Calculated maximum shift of a host atom and outward shift of the neighbours for indium vacancies in crystals that contain nitrogen

The following maximum shift of a host atom and outward shift of the neighbours of 9 indium vacancies in crystals that contain nitrogen were calculated with MACE at the MACE-MPA-0+D3(BJ) level.

```
crystal     crystal structure                                      defect  max. shift of a host atom (Å)  mean outward shift of neighbours (Å)
InAlN2                 Pmc2_1                In vacancy, cell of 31 atoms                           0.30                                 0.174
Al3InN4                  P3m1                In vacancy, cell of 31 atoms                           0.21                                 0.010
ScInN2                   Amm2  In vacancy (site 2 of 3), cell of 23 atoms                           0.17                                 0.082
YSc2InN4                 P4mm                In vacancy, cell of 31 atoms                           0.15                                 0.113
ScAl2In3N6               P3m1  In vacancy (site 3 of 3), cell of 35 atoms                           0.15                                 0.146
ScAlInN3                P-3m1  In vacancy (site 2 of 2), cell of 47 atoms                           0.15                                 0.117
Al3GaIn2N6                 Cm  In vacancy (site 2 of 2), cell of 35 atoms                           0.13                                 0.005
GaInN2                   P3m1                In vacancy, cell of 35 atoms                           0.12                                −0.023
Ga2In3N5                  R3m  In vacancy (site 1 of 3), cell of 29 atoms                           0.09                                −0.009
```

The maximum shift of a host atom of the In vacancy in InAlN2, 0.30 Å, is the largest maximum shift of a host atom listed, while that of the In vacancy in Ga2In3N5, 0.09 Å, is the smallest maximum shift of a host atom. A larger maximum shift of a host atom generally goes with a larger outward shift of the neighbours across these crystals. The tendency does not hold for the In vacancy in Al3InN4 and the In vacancy in ScAl2In3N6. With a larger maximum shift of a host atom (0.21 Å against 0.15 Å), the In vacancy in Al3InN4 still has a smaller outward shift of the neighbours (0.010 Å against 0.146 Å). For the 3 crystals that contain gallium, the mean maximum shift of a host atom comes to 0.11 Å, while the other crystals give 0.19 Å.